# Calculated change in volume per atom and distance to the site's neighbours of point defects in crystals that contain nitrogen

The values in this table are calculated change in volume per atom and distance to the site's neighbours for 18 point defects in crystals that contain nitrogen, obtained with PET-OMat-S as implemented in UPET 0.3.1.

```
crystal     crystal structure                      defect  change in volume (%)  mean distance to neighbours (Å)
GaB4N5                    R3m                       20% C                 0.050                            1.607
Si3N4                  P6_3/m                    16.7% Al                 3.610                            1.836
AlN                  wurtzite                     2.78% O                -0.195                            1.975
Ga3InN4                  P3m1                     6.25% C                 0.955                            1.978
GaAlN2                   P3m1                    16.7% Ti                 1.404                            1.981
GaN               zinc blende  Fe-doped, cell of 32 atoms                 0.253                            1.992
Sc3InN4                I4/mmm  Ti-doped, cell of 32 atoms                -1.290                            2.166
MgSnN2                   P3m1                       25% O                 3.214                            2.183
AlGa3In2N6               P3m1                    16.7% Cd                 2.985                            2.217
TaNbN2                   Pmm2                     12.5% C                 0.553                            2.237
TaNb4N5                  Amm2                       20% C                 1.061                            2.256
WMoN2                    Pmm2  Zr-doped, cell of 32 atoms                 1.032                            2.256
Zr5HfN6                  C2/m                     8.33% C                 0.680                            2.282
ZrHfN2                  P-6m2                       25% C                 1.993                            2.284
Zr8C3N5                    Cm                       20% O                 0.353                            2.397
Hf3N4                   I-43d                    4.17% Pd                 0.546                            2.400
YN                  rock salt                      25% Zr                -5.563                            2.406
ZrHf4N5                  I4/m                      20% Cl                10.534                            2.530
```

At 10.534 %, the change in volume per atom of ZrHf4N5 with 20% Cl is the largest in the table. The smallest is that of YN with 25% Zr, at -5.563 %. Sorting the crystals by change in volume per atom reveals no clear pattern in the distance to the site's neighbours. The 4 crystals that contain hafnium have a mean change in volume per atom of 3.438 %, the others one of 0.602 %.